We begin with a table of 6 films that contain caesium and their surface energy, mean nearest-neighbour distance, density of states near the Fermi level and band gap. The values come from calculations with PBEsol, carried out in GPAW.

| crystal | crystal structure | film | surface energy (J/m²) | mean nearest-neighbour distance (Å) | DOS within 0.2 eV of the Fermi level (states/eV per atom) | band gap (eV) |
|---|---|---|---|---|---|---|
| Cs2GeCS(11-20) | P-6m2 | 7.1 Å | -0.32 | 2.77 | 0.86 | 0.00 |
| CsK(101) | P4/mmm | 11.7 Å | 0.09 | 4.77 | 0.94 | 0.00 |
| CsCoCuS2(100) | I-4m2 | 7.7 Å | 0.38 | 2.45 | 0.65 | 0.00 |
| CsFe2As2(101) | I4/mmm | 7.2 Å | 0.89 | 2.55 | 0.81 | 0.00 |
| Cs2Rb(010) | Fmmm | 18.9 Å | 0.08 | 5.03 | 1.13 | 0.00 |
| CsSi(001) | Cmcm | 11.7 Å | 0.32 | 2.90 | 0.34 | 0.00 |

- Crystals with a larger mean nearest-neighbour distance tend to have a higher density of states near the Fermi level as well.
- The tendency is not without exceptions. Compare CsSi(001) with CsFe2As2(101): the mean nearest-neighbour distance of CsSi(001), 2.90 Å, is larger than the 2.55 Å of CsFe2As2(101), and yet the density of states near the Fermi level of CsSi(001), 0.34 states/eV per atom, is lower than that of CsFe2As2(101), 0.81 states/eV per atom.
- The mean nearest-neighbour distance of Cs2Rb(010), 5.03 Å, is the largest in the table, while that of CsCoCuS2(100), 2.45 Å, is the smallest.